Crystals of space group I4/m: density and mean nearest-neighbour distance

For 18 crystals of space group I4/m, the density and mean nearest-neighbour distance were calculated at the SevenNet-l3i5 level using SevenNet. The results are collected in the following table. The mean atomic mass follows from the formula alone and is not computed.

| crystal | density (g/cm³) | mean atomic mass (u) | mean nearest-neighbour distance (Å) |
|---|---|---|---|
| CoPt4 | 18.74 | 167.85 | 2.7200 |
| Co2NiPt12 | 18.74 | 167.83 | 2.7210 |
| Au4W | 18.28 | 194.34 | 2.8652 |
| Ru4W | 13.56 | 117.62 | 2.7193 |
| Pd4W | 13.33 | 121.90 | 2.7180 |
| Hf4CrN5 | 12.16 | 83.60 | 2.2354 |
| Ni4Mo | 9.40 | 66.14 | 2.5366 |
| CoNi4 | 9.01 | 58.74 | 2.4758 |
| CuPb2TeO6 | 8.80 | 70.15 | 2.1108 |
| Ba2HfPbO6 | 8.05 | 75.63 | 2.2532 |
| Ba2TaBiO6 | 7.78 | 76.06 | 2.2085 |
| Sr2HfPbO6 | 7.49 | 65.69 | 2.1954 |
| Pb5TeS4 | 7.46 | 129.18 | 2.9549 |
| Zr4CrN5 | 6.90 | 48.69 | 2.2115 |
| Sr2TiSnO6 | 5.60 | 43.78 | 2.1176 |
| Ti4CrN5 | 5.49 | 31.35 | 2.0945 |
| Ba4CaO5 | 5.42 | 66.94 | 2.6010 |
| Sr4CaO5 | 4.61 | 47.06 | 2.5184 |

The largest mean nearest-neighbour distance in the table belongs to Pb5TeS4, with 2.9549 Å. The smallest belongs to Ti4CrN5, with 2.0945 Å. A higher mean atomic mass mostly goes with a larger mean nearest-neighbour distance in this table. An exception: CuPb2TeO6 has a higher mean atomic mass than Sr4CaO5 (70.15 u and 47.06 u), but the mean nearest-neighbour distance of CuPb2TeO6, 2.1108 Å, is smaller than that of Sr4CaO5, 2.5184 Å.